## Elastic constant C11, elastic constant C44 and longitudinal speed of sound of crystals of space group P4/mmm that contain palladium

The table below gives elastic constant C11, elastic constant C44 and longitudinal speed of sound for 9 crystals of space group P4/mmm that contain palladium. All values were obtained from MACE-MPA-0 calculations carried out in MACE 0.3.16.

```
crystal     C11 (GPa)  C44 (GPa)  longitudinal speed of sound (km/s)
MgTiPd2            95       52.8                                4.07
GaPd5P            210       57.6                                4.80
MnFeNi5Pd         260      123.3                                5.88
FeNiPd2           252      108.4                                5.27
FeCoNi5Pd         296      131.2                                6.10
Fe2CoNi4Pd        329      124.9                                5.93
Y3Zn2Pd           102       35.4                                4.14
NiPdSn4           103       14.4                                3.65
Fe9CoPd2          303      109.2                                5.67
```

Crystals with a higher longitudinal speed of sound tend to have a higher elastic constant C44 as well, although the trend is not strict. Compared with MgTiPd2, Y3Zn2Pd has a higher longitudinal speed of sound (4.14 km/s versus 4.07 km/s) but an elastic constant C44 that is lower (35.4 GPa versus 52.8 GPa), contrary to the general tendency.

Taking only the 5 crystals that contain iron, the mean elastic constant C44 comes to 119.4 GPa. Over all other entries it is 40.0 GPa. The highest elastic constant C44 in the table belongs to FeCoNi5Pd (131.2 GPa), and the lowest to NiPdSn4 (14.4 GPa).